## Computed density and lattice parameter a for crystals of space group P-6m2 that contain sulfur

For 8 crystals of space group P-6m2 that contain sulfur, the table gives the density and lattice parameter a. These are calculated values, obtained with PBE+D3(BJ) in VASP.

```
crystal    density (g/cm³)   a (Å)
VW3Se4S4               7.9  3.2165
ReSnSe2S2              6.9  3.4556
MoSeS                  6.2  3.2104
TiMoTe2S2              6.2  3.4011
GaAuS2                 6.1  3.8233
TiMoSe2S2              5.3  3.2730
NbVMo2S8               4.7  3.1853
GaInS2                 4.3  3.7271
```

We see no clear trend linking the lattice parameter a to the density in this set. Taking only the 4 crystals that contain selenium, the mean density is 6.6 g/cm³. The remaining crystals average 5.3 g/cm³.